### Crystals of three elements, density, formation energy and volume per atom from calculation

The table lists the calculated density, formation energy and volume per atom of 11 crystals of three elements, obtained with PET-OMat-S in UPET.

\begin{tabular}{lrrrr}
\hline
crystal & structure & density (g/cm³) & formation energy (eV/atom) & volume per atom (Å³) \\
\hline
Fe2PdPt & P3m1 & 12.282 & -0.0296 & 13.966 \\
CoPt2Si6 & I4/mmm & 7.565 & -0.4410 & 15.063 \\
Si4Ge3Sn3 & Imm2 & 4.429 & 0.1115 & 25.735 \\
ZnNiSb & half-Heusler & 7.775 & -0.2276 & 17.502 \\
AlIn3N4 & R-3m & 7.465 & -0.0216 & 11.886 \\
InCuSe2 & Ima2 & 5.510 & -0.4126 & 25.340 \\
TaW14Mo & I-42m & 17.911 & 0.0939 & 16.518 \\
Cd4TeSe3 & P6\_3mc & 5.375 & -0.5773 & 31.438 \\
FeNi2Pt & Pmma & 12.306 & -0.1523 & 12.425 \\
BePbS2 & I4/mcm & 5.947 & -0.5706 & 19.567 \\
Ca3LaSi8 & P-4m2 & 3.160 & -0.4369 & 21.189 \\
\hline
\end{tabular}

Crystals with a larger volume per atom generally have a lower density. TaW14Mo departs from this: its volume per atom is larger than that of AlIn3N4 (16.518 Å³ against 11.886 Å³), yet its density is higher (17.911 g/cm³ against 7.465 g/cm³).

That TaW14Mo is denser than AlIn3N4 while having the larger volume per atom follows from its mean atomic mass, 178 u against 53 u. A second deviation occurs between Cd4TeSe3 and Ca3LaSi8, where the larger volume per atom belongs to Cd4TeSe3 (31.438 Å³ against 21.189 Å³) but the density of Cd4TeSe3, 5.375 g/cm³, is higher than that of Ca3LaSi8, 3.160 g/cm³. Cd4TeSe3 is denser than Ca3LaSi8 despite its larger volume per atom, because its atoms are heavier on average, at 102 u against 40 u. Averaged over the 3 crystals that contain platinum, the volume per atom is 13.818 Å³, compared with 21.147 Å³ for the rest.